**Density of states near the Fermi level and defect formation energy of point defects in crystals that contain tin**

The values in this table are calculated density of states near the Fermi level and defect formation energy for 18 point defects in crystals that contain tin, obtained with r2SCAN as implemented in VASP.

```
crystal,crystal structure,defect,DOS within 0.4 eV of the Fermi level (states/eV per atom),defect formation energy (eV)
Si2GeSnC2,P3m1,"Ge vacancy (site 2 of 2), cell of 47 atoms",0.08,-0.55
Al3Sn,I4/mmm,"Al vacancy (site 1 of 2), cell of 31 atoms",0.45,-0.33
Si2Ge3Sn,P3m1,"Ge-on-Sn antisite, cell of 24 atoms",0.04,-0.31
AlCu3Ag3Sn,Pm,"Al-on-Cu antisite (site 3 of 3), cell of 32 atoms",0.25,-0.06
Si3GeSn2C4,R3m,"Ge-on-C antisite (site 3 of 4), cell of 30 atoms",0.09,0.08
Si3Ge6Sn,R3m,"Sn-on-Ge antisite (site 6 of 6), cell of 30 atoms",0.05,0.26
Li2AgSn,Heusler,"Ag-on-Sn antisite, cell of 32 atoms",0.29,0.38
Cu3Sn,P6_3/mmc,"Cu vacancy, cell of 23 atoms",0.27,0.43
Sn4As3,R-3m,"Sn vacancy (6-fold site), cell of 27 atoms",0.33,0.58
LiMg14Sn,Amm2,"Mg vacancy (site 6 of 7), cell of 31 atoms",0.36,0.75
CuAu5Sn6,R-3,"Sn vacancy, cell of 23 atoms",0.35,1.08
Cu6SnO8,Fm-3m,"Sn interstitial, cell of 31 atoms",0.47,1.22
Si5Ge3Sn6,Cm,"Sn vacancy (site 6 of 6), cell of 27 atoms",0.23,1.29
Si4GeSnC4,Cm,"C vacancy (site 1 of 4), cell of 29 atoms",0.18,1.36
Si5Sn,P3m1,"Sn vacancy (site 1 of 2), cell of 35 atoms",0.16,1.88
Sn,diamond,"Sn interstitial, cell of 33 atoms",0.10,2.47
Y4Sn3,I-43d,"Y vacancy, cell of 27 atoms",0.46,3.21
SnGeSiC,Pm,"Si interstitial, cell of 25 atoms",0.20,4.43
```

The Sn interstitial in Cu6SnO8 has the highest density of states near the Fermi level, 0.47 states/eV per atom, while the Ge-on-Sn antisite in Si2Ge3Sn has the lowest, 0.04 states/eV per atom. The defect formation energy and the density of states near the Fermi level show no clear relation in this table. The 8 crystals that contain silicon have a mean density of states near the Fermi level of 0.13 states/eV per atom, the others one of 0.33 states/eV per atom.

Each defect is neutral, and its energy assumes that atoms are exchanged with the pure elements.